We ran PET-OMAD-S in UPET 0.3.1 on 10 point defects in crystals that contain germanium. What came out is the outward shift of the neighbours, defect formation energy and maximum shift of a host atom you see in the table.

| crystal | crystal structure | defect | mean outward shift of neighbours (Å) | defect formation energy (eV) | max. shift of a host atom (Å) |
|---|---|---|---|---|---|
| SiGe4 | C2/m | Ge vacancy (site 4 of 4), cell of 29 atoms | −0.4 | 2.31 | 0.7 |
| Ga2GeTe4 | – | Ga vacancy (site 1 of 2), sheet, cell of 27 atoms | −0.1 | 1.26 | 0.5 |
| SiGe5 | Imm2 | Si vacancy, +1% biaxial strain in the (001) plane, cell of 29 atoms | −0.4 | 2.22 | 0.5 |
| GeBiSbTe4 | – | Ge vacancy, sheet, cell of 27 atoms | −0.3 | 1.40 | 0.3 |
| ScAuGe | P6_3mc | Ge-on-Au antisite, cell of 36 atoms | −0.1 | 1.63 | 0.3 |
| Si3Ge5Sn2 | R3m | Si-on-Sn antisite (next to 4 Ge), cell of 30 atoms | −0.2 | −0.24 | 0.2 |
| Si6GeC5 | P31m | C vacancy (site 2 of 2), cell of 35 atoms | 0.0 | 2.70 | 0.2 |
| Ti2Si3Ge | C2 | Si vacancy (next to 2 Ge, 3 Si and 5 Ti), cell of 35 atoms | 0.0 | 2.21 | 0.1 |
| SiGe11 | Cm | Si-on-Ge antisite (site 3 of 11), cell of 36 atoms | 0.0 | 0.03 | 0.0 |
| Si3Ge7 | R3m | Ge-on-Si antisite (site 2 of 3), cell of 30 atoms | 0.0 | −0.05 | 0.0 |

Put the maximum shift of a host atom next to the outward shift of the neighbours. Mostly, when one goes up, the other goes down. The trend isn't perfect. Compare the Ga vacancy in Ga2GeTe4 with the Ge vacancy in GeBiSbTe4. Maximum shift of a host atom: 0.5 Å and 0.3 Å. Outward shift of the neighbours: −0.1 Å and −0.3 Å. So the Ga vacancy in Ga2GeTe4 has the larger maximum shift of a host atom, but its outward shift of the neighbours is larger.

A note on the defects. They are neutral. The energies refer to exchange of atoms with the pure elements.